We consider 10 crystals of space group R32. Their minimum optical phonon frequency, maximum zone-centre phonon frequency without LO shift and mean nearest-neighbour distance, given in the table, are results of PBE calculations carried out in VASP.

| crystal | min. optical phonon at Γ (cm⁻¹) | max. phonon at Γ, no LO shift (cm⁻¹) | mean nearest-neighbour distance (Å) |
|---|---|---|---|
| Zr3Te2S | 111.8 | 246.8 | 2.8164 |
| GaInS3 | 59.9 | 331.9 | 2.5078 |
| GaInO3 | 123.4 | 598.0 | 2.0577 |
| LaYAl2O6 | -84.0 | 727.5 | 2.0028 |
| SiPbO3 | -91.8 | 763.5 | 1.9648 |
| CaZrAl2O6 | -198.6 | 758.2 | 1.9509 |
| YScAl2O6 | -186.0 | 741.1 | 1.9491 |
| YAl5N6 | -217.4 | 777.0 | 1.9349 |
| AlGaO3 | 178.8 | 680.4 | 1.9142 |
| TiO2 | 58.9 | 915.8 | 1.8245 |

Of the crystals in the table, Zr3Te2S has the largest mean nearest-neighbour distance, at 2.8164 Å, and TiO2 the smallest, at 1.8245 Å. On the whole, crystals with a higher maximum zone-centre phonon frequency without LO shift have a smaller mean nearest-neighbour distance. Consider, as a counterexample, SiPbO3 and AlGaO3. The maximum zone-centre phonon frequency without LO shift is 763.5 cm⁻¹ for SiPbO3 and 680.4 cm⁻¹ for AlGaO3, whereas the mean nearest-neighbour distance is 1.9648 Å and 1.9142 Å, so the mean nearest-neighbour distance of SiPbO3 is larger despite its higher maximum zone-centre phonon frequency without LO shift. The phonon frequencies in the table include negative values. These correspond to imaginary frequencies, so the structure cannot be regarded as stable in this form. Calculations such as these cannot tell us whether every crystal listed can actually be made, and some are known only on paper.